Below are the calculated volume per atom, maximum zone-centre phonon frequency without LO shift and formation energy of 14 crystals that contain lead. All values were obtained with MACE-MPA-0 in MACE 0.3.16.

```
crystal,structure,volume per atom (Å³),"max. phonon at Γ, no LO shift (cm⁻¹)",formation energy (eV/atom)
BaAl2PbO6,P4/mmm,11.8,616,-2.3053
EuTi2PbO6,P4/mmm,12.4,650,-2.8778
TiSnPb2O6,I4/m,13.2,714,-1.9868
ScNbPb2O6,Pmm2,14.5,708,-2.4032
ZrNbPb2O6,Pmm2,14.8,620,-2.3335
CaHfPb2O6,P4mm,15.0,705,-2.2288
Pt6PbSb,P4/mmm,17.4,141,-0.1282
Ti12TlSnPb2,P-6m2,18.4,191,-0.1146
Fe2SnPb,P-6m2,18.9,201,0.1912
Ge5Pb2C,P3m1,24.2,383,0.5374
Ge7SnPb4,Cm,30.2,213,0.1909
MgAuPb8,C222,30.7,196,0.0201
SiGe2Pb3,P3m1,31.3,252,0.3185
AlGaPbTe4,I222,33.0,282,-0.3819
```

The highest formation energy in the table belongs to Ge5Pb2C, at 0.5374 eV/atom. The lowest formation energy belongs to EuTi2PbO6, at -2.8778 eV/atom. Where the formation energy is higher, the volume per atom is usually larger as well.

The tendency does not hold for Fe2SnPb and AlGaPbTe4. Although Fe2SnPb has the higher formation energy, 0.1912 eV/atom compared with -0.3819 eV/atom, its volume per atom of 18.9 Å³ is smaller than the 33.0 Å³ of AlGaPbTe4. The 6 crystals that contain oxygen have a mean formation energy of -2.3559 eV/atom, the others one of 0.0792 eV/atom. Although Fe2SnPb and Ge7SnPb4 differ little in formation energy, with 0.1912 eV/atom and 0.1909 eV/atom, the volume per atom is 18.9 Å³ for Fe2SnPb and 30.2 Å³ for Ge7SnPb4.